Calculated mean nearest-neighbour distance and density of states near the Fermi level for films that contain niobium

12 films that contain niobium. Columns: mean nearest-neighbour distance and density of states near the Fermi level. Values calculated with PBE, run in VASP.

| crystal | crystal structure | film | mean nearest-neighbour distance (Å) | DOS within 0.2 eV of the Fermi level (states/eV per atom) |
|---|---|---|---|---|
| TaNbMo3(11-20) | R3m | 4.5 Å | 2.5752 | 1.30 |
| Zr2NbN3(10-10) | P-3m1 | 5.6 Å | 2.0887 | 0.68 |
| NbSi2(0001) | P6_222 | 8.8 Å | 2.5802 | 0.79 |
| HfNbC2(11-20) | R-3m | 8.0 Å | 2.1743 | 0.29 |
| NbMo(100) | Cmmm | 8.1 Å | 2.6831 | 1.13 |
| ZrNbCN(110) | P4/mmm | 9.1 Å | 2.1878 | 0.40 |
| TaNb3N4(11-20) | P-6m2 | 6.0 Å | 2.0688 | 0.64 |
| ZrNbZn2(010) | Amm2 | 9.5 Å | 2.6386 | 1.05 |
| NbNi2Ge(100) | Pmmn | 8.0 Å | 2.4563 | 1.03 |
| Zr3NbC4(11-20) | R-3m | 8.2 Å | 2.2115 | 0.31 |
| TaNbW2(010) | – | 9 Å, Nb at the surface | 2.7395 | 0.79 |
| ZrNb2N3(11-20) | – | 9 Å, Zr at the surface | 2.1807 | 0.54 |

Of all entries, TaNbMo3(11-20) has the highest density of states near the Fermi level and HfNbC2(11-20) the lowest (1.30 states/eV per atom and 0.29 states/eV per atom). Crystals with a higher density of states near the Fermi level mostly have a larger mean nearest-neighbour distance as well. Counterexample: density of states near the Fermi level of TaNbMo3(11-20) is higher than that of TaNbW2(010) (1.30 states/eV per atom, 0.79 states/eV per atom), yet the mean nearest-neighbour distance of TaNbMo3(11-20) is smaller (2.5752 Å, 2.7395 Å). Averaged over the 3 crystals that contain carbon, the density of states near the Fermi level is 0.33 states/eV per atom. Over the rest it is 0.88 states/eV per atom.